**Calculated maximum gap near the Fermi level, maximum shift of a host atom and outward shift of the neighbours for point defects in crystals that contain boron**

This table holds calculated maximum gap near the Fermi level, maximum shift of a host atom and outward shift of the neighbours for 8 point defects in crystals that contain boron. The method is r2SCAN, and the program is VASP 6.6.1.

| crystal | crystal structure | defect | max. gap near the Fermi level (eV) | max. shift of a host atom (Å) | mean outward shift of neighbours (Å) |
|---|---|---|---|---|---|
| Al2InB5N8 | I-4m2 | In-on-Al antisite, cell of 32 atoms | 3.15 | 0.2 | 0.17 |
| B | R-3m | B vacancy (7-fold site), cell of 47 atoms | 0.83 | 0.2 | 0.04 |
| BP | zinc blende | B-on-P antisite, cell of 54 atoms | 1.22 | 0.1 | -0.12 |
| BN | zinc blende | B vacancy, cell of 53 atoms | 3.15 | 0.1 | 0.13 |
| BAsO4 | I-4 | As-on-B antisite, cell of 30 atoms | 3.33 | 0.8 | 0.29 |
| InBF4 | Pnma | F vacancy (site 1 of 3), cell of 23 atoms | 1.98 | 0.7 | 0.00 |
| B3P2N | Imm2 | B-on-P antisite, cell of 30 atoms | 0.35 | 0.2 | -0.12 |
| BAs | zinc blende | B-on-As antisite, cell of 32 atoms | 1.21 | 0.2 | -0.24 |

The outward shift of the neighbours ranges from -0.24 Å for the B-on-As antisite in BAs up to 0.29 Å for the As-on-B antisite in BAsO4. Crystals with a larger maximum gap near the Fermi level mostly have a larger outward shift of the neighbours too. The B vacancy in B and the B-on-P antisite in BP are one counterexample. The maximum gap near the Fermi level of the B-on-P antisite in BP (1.22 eV) is larger than that of the B vacancy in B (0.83 eV), but the outward shift of the neighbours of the B-on-P antisite in BP (-0.12 Å) is smaller than that of the B vacancy in B (0.04 Å).